**Table of band gap, ionisation energy and electron affinity for films with (0001) faces that contain nitrogen**

This table holds the band gap, ionisation energy and electron affinity that I calculated for 6 films with (0001) faces that contain nitrogen. The calculations were done with LDA in Quantum ESPRESSO 7.5. The geometries had been relaxed with PBE before I ran these calculations.

| crystal | film | band gap (eV) | ionisation energy (eV) | electron affinity (eV) |
|---|---|---|---|---|
| Al5In2N7(0001) | 15 Å, In at the surface | 0.380 | 3.0 | 2.585 |
| Ge15P2N18(0001) | 8 Å, P at the surface | 0.906 | 6.0 | 5.082 |
| Ge15As2N18(0001) | 8 Å, As at the surface | 0.844 | 5.8 | 4.922 |
| Ge15Sb2N18(0001) | 8 Å, Sb at the surface | 0.714 | 5.4 | 4.651 |
| Ge3N4(0001) | 8 Å, N at the surface | 0.667 | 6.2 | 5.581 |
| AlN(0001) | 15 Å, Al at the surface | 3.248 | 5.5 | 2.302 |

Of all the crystals, Ge3N4(0001) has the largest electron affinity, at 5.581 eV, and AlN(0001) has the smallest, at 2.302 eV. As a rule, the ionisation energy is higher where the electron affinity is larger, though not in every case. This does not hold for Al5In2N7(0001) and AlN(0001). Although Al5In2N7(0001) has the larger electron affinity (2.585 eV against 2.302 eV), its ionisation energy of 3.0 eV is lower than that of AlN(0001), 5.5 eV.